Calculated band gap and density of crystals that contain titanium

For 11 crystals that contain titanium, the band gap and density are given in the following table. The values were obtained from calculations with HSE06 in the unnamed code.

| crystal | structure | band gap (eV) | density (g/cm³) |
|---|---|---|---|
| TiSiO4 | F-43m | 5.95 | 1.908 |
| CaTiS3 | I4/mcm | 0.63 | 3.057 |
| ThZrTiO6 | Cm | 5.02 | 6.284 |
| TiCr3N4 | Pm-3m | 0.00 | 5.943 |
| Sr2TiSnO6 | I4/m | 4.79 | 5.822 |
| TiCrN2 | P4/mmm | 0.00 | 5.828 |
| Ti3CrN4 | Pm-3m | 0.00 | 5.676 |
| BaTiO3 | cubic perovskite | 3.26 | 6.156 |
| BaTi2PbO6 | Pmm2 | 3.31 | 7.001 |
| TiSi2 | Fddd | 0.00 | 4.152 |
| TiTaSi4 | F222 | 0.00 | 6.679 |

In this table, band gap and density are not related in any clear way. The table can be split into the 3 crystals that contain silicon and the rest. The mean density is 4.246 g/cm³ for the first group and 5.721 g/cm³ for the second.